# Calculated density of states near the Fermi level and work function of films with (100) faces that contain molybdenum

Below are 10 films with (100) faces that contain molybdenum with their density of states near the Fermi level and work function, each calculated with PBE using VASP.

\begin{tabular}{lrrrr}
\hline
crystal & crystal structure & film & DOS within 0.2 eV of the Fermi level (states/eV per atom) & work function (eV) \\
\hline
Ta2NbMo3(100) & – & 10 Å, Nb at the surface & 1.3 & 3.749 \\
NbMo5(100) & – & 8 Å, Mo at the surface & 0.9 & 3.952 \\
TaW2MoSi8(100) & – & 9 Å, Ta at the surface & 0.5 & 4.101 \\
W2Mo3(100) & C2/m & 12.9 Å & 0.7 & 4.123 \\
Nb2WMo2(100) & – & 13 Å, W at the surface & 0.8 & 4.201 \\
Ta4Mo2SiC5(100) & – & 10 Å, Mo at the surface & 0.4 & 4.324 \\
WMoSi2GeSn(100) & – & 8 Å, Sn at the surface & 0.6 & 4.420 \\
WMoSi2Ge2(100) & C2/m & 4.0 Å & 1.0 & 4.468 \\
Ti2Pt5Mo3(100) & – & 11 Å, Ti at the surface & 1.1 & 4.649 \\
Ni4ReMo(100) & C2/m & 7.6 Å & 1.1 & 5.139 \\
\hline
\end{tabular}

Knowing the density of states near the Fermi level of a crystal here says little about its work function.